# Calculated maximum shift of a host atom and defect formation energy of point defects in crystals that contain manganese

This table gives maximum shift of a host atom and defect formation energy for 12 point defects in crystals that contain manganese. They were computed in SevenNet 0.13.0 at the SevenNet-l3i5 level.

```
crystal      crystal structure                                                                   defect  max. shift of a host atom (Å)  defect formation energy (eV)
ZrMn2              cubic Laves                                      Mn-on-Zr antisite, cell of 24 atoms                          0.088                           2.0
MnNi9Pt2                  Cmmm                               Ni vacancy (site 1 of 4), cell of 23 atoms                          0.069                           1.1
MnFeP2                  Pmn2_1                                       P-on-Mn antisite, cell of 32 atoms                          0.265                           2.0
MnFe2Ni6Pd3                 Pm  Fe-on-Pd antisite (next to 2 Fe, 2 Mn, 6 Ni and 2 Pd), cell of 24 atoms                          0.077                           0.1
Mn                         fcc                                        Mn interstitial, cell of 28 atoms                          0.288                           3.9
Mn2Cu2SbAs                P4mm                                             As vacancy, cell of 23 atoms                          2.156                           1.3
MnB2                    P6/mmm                                         B interstitial, cell of 25 atoms                          0.458                           1.1
Mn6FeCu                   Pm-3                                             Cu vacancy, cell of 31 atoms                          0.042                           0.4
MnPdAs                   P-62m              Mn-on-As antisite (next to 6 Mn and 3 Pd), cell of 27 atoms                          0.699                           0.7
MnGa4                    Im-3m                                             Mn vacancy, cell of 29 atoms                          0.078                           1.7
MnBi2Te4                     –                                      Mn vacancy, sheet, cell of 27 atoms                          0.353                           0.1
Sc2MnSe4                spinel                                             Sc vacancy, cell of 27 atoms                          0.180                           5.9
```

The maximum shift of a host atom and the defect formation energy show no clear relation in this table.

All defects are neutral. Their energies refer to atoms exchanged with the pure elements.